The table lists maximum gap near the Fermi level, distance to the site's neighbours and change in volume per atom for 11 point defects in crystals that contain sulfur, all calculated with PBE in Quantum ESPRESSO 7.5.

\begin{tabular}{lrrrrr}
\hline
crystal & crystal structure & defect & max. gap near the Fermi level (eV) & mean distance to neighbours (Å) & change in volume (\%) \\
\hline
CsLiSO4 & P6\_3 & Rb-doped, cell of 28 atoms & 5.376 & 3.158 & -1.7 \\
Zn6SeS5 & P3m1 & Al-doped, cell of 36 atoms & 1.253 & 2.315 & 1.5 \\
SrS & rock salt & Ba-doped, cell of 32 atoms & 2.491 & 3.113 & 1.3 \\
MgCd3S4 & P-43m & Se-doped, cell of 32 atoms & 1.481 & 2.640 & 0.8 \\
MgCd5Te3S3 & Pm & 10\% Al & 0.628 & 2.596 & 0.2 \\
KNbSO2 & P4mm & Cs-doped, cell of 30 atoms & 1.637 & 3.151 & 2.9 \\
Al2CS & R3m & As-doped, −2\% biaxial strain in the (0001) plane, cell of 28 atoms & 0.642 & 2.361 & 1.3 \\
InAgS2 & I-42d & Mg-doped, cell of 32 atoms & 0.344 & 2.507 & 0.7 \\
Zn2SeS & R3m & Cl-doped, cell of 28 atoms & 1.415 & 2.630 & 2.0 \\
CdS & wurtzite & Br-doped, cell of 36 atoms & 1.018 & 2.913 & 2.4 \\
ZnS & P6\_3mc & 16.7\% Cl & 0.766 & 2.679 & 5.5 \\
\hline
\end{tabular}

At the top of the range sits Rb-doped CsLiSO4, with a maximum gap near the Fermi level of 5.376 eV. Mg-doped InAgS2 is at the bottom with 0.344 eV. There is a general tendency for a larger maximum gap near the Fermi level to come with a larger distance to the site's neighbours. Not every pair follows the tendency. The maximum gap near the Fermi level of Al-doped Zn6SeS5 is larger than that of MgCd5Te3S3 with 10% Al (1.253 eV versus 0.628 eV), while its distance to the site's neighbours of 2.315 Å is smaller than the 2.596 Å of MgCd5Te3S3 with 10% Al. A further pair goes against the trend as well. Compared with Br-doped CdS, Se-doped MgCd3S4 has the larger maximum gap near the Fermi level, 1.481 eV against 1.018 eV, but its distance to the site's neighbours, at 2.640 Å, is smaller than the 2.913 Å of Br-doped CdS.